For 9 crystals that contain hafnium, the elastic constant C12, volume per atom and Young's modulus were calculated with PET-MAD-S 1.6+D3(BJ) using UPET, and the results are collected in the table below. The calculations do not produce the mean atomic mass, which is determined by the formula of each crystal.

| crystal | structure | C12 (GPa) | mean atomic mass (u) | volume per atom (Å³) | Young's modulus (GPa) |
|---|---|---|---|---|---|
| HfSi4GeN8 | F-43m | 201.34 | 34 | 9.22 | 364.38 |
| HfO2 | Pa-3 | 174.03 | 70 | 11.37 | 287.64 |
| Hf3Si3N8 | P-6 | 131.17 | 52 | 13.27 | 127.44 |
| LiHfAlPd | F-43m | 99.86 | 80 | 15.37 | 164.13 |
| HfGeSeS3 | P3m1 | 42.06 | 71 | 21.76 | 51.25 |
| HfS2 | CdI2 type | 28.08 | 81 | 22.36 | 58.40 |
| CaHfS3 | R32 | 59.45 | 63 | 23.07 | 84.61 |
| ZrHfSe2S2 | P3m1 | 24.36 | 82 | 23.82 | 54.39 |
| HfSnSe2S2 | P-3m1 | 34.25 | 87 | 24.07 | 63.10 |

The elastic constant C12 ranges from 24.36 GPa for ZrHfSe2S2 to 201.34 GPa for HfSi4GeN8. As a rule, though not in every case, the volume per atom is smaller where the elastic constant C12 is higher. The tendency does not hold for CaHfS3 and HfGeSeS3. The elastic constant C12 is 59.45 GPa for CaHfS3 and 42.06 GPa for HfGeSeS3, while the volume per atom is 23.07 Å³ and 21.76 Å³ respectively, so the volume per atom of CaHfS3 is larger. The mean elastic constant C12 is 37.64 GPa among the 5 crystals that contain sulfur and 151.60 GPa among the rest.